The maximum zone-centre phonon frequency without LO shift and density of 14 crystals of space group Pmm2 were calculated with PET-MAD-S 1.6 in UPET and are listed below. The column of mean atomic mass is derived from the formula alone.

\begin{tabular}{lrrr}
\hline
crystal & mean atomic mass (u) & max. phonon at Γ, no LO shift (cm⁻¹) & density (g/cm³) \\
\hline
CuAg2Sn & 99 & 174 & 9.555 \\
Zn2Cd4Te5Se & 108 & 191 & 5.644 \\
Zn2PdRu & 85 & 259 & 10.115 \\
LuTiNbAl & 86 & 287 & 7.323 \\
AlIn3SbAs3 & 90 & 322 & 5.217 \\
ZrHfSiGe & 93 & 336 & 8.360 \\
TaW3Si3Ge & 111 & 394 & 12.291 \\
TaV3Si3Ge & 61 & 415 & 7.323 \\
Ca2Li2SbAs & 48 & 432 & 3.428 \\
TaWMo2P4 & 85 & 439 & 9.568 \\
AlInAsN & 58 & 558 & 5.242 \\
Ti4V3MoN4 & 41 & 732 & 5.856 \\
HfTi2WO8 & 49 & 936 & 4.624 \\
WTeO6 & 51 & 955 & 6.181 \\
\hline
\end{tabular}

In most cases, the crystal with the higher maximum zone-centre phonon frequency without LO shift has the lower mean atomic mass. Counterexample: TaW3Si3Ge and Zn2PdRu. Maximum zone-centre phonon frequency without LO shift: 394 cm⁻¹ and 259 cm⁻¹. Mean atomic mass: 111 u and 85 u. So TaW3Si3Ge has the higher maximum zone-centre phonon frequency without LO shift and yet the higher mean atomic mass. Of the crystals, 4 contain tungsten. Their mean maximum zone-centre phonon frequency without LO shift is 681 cm⁻¹, against 371 cm⁻¹ for the others. Some of these crystals exist only on paper, and calculations of this kind do not show which of them can be made.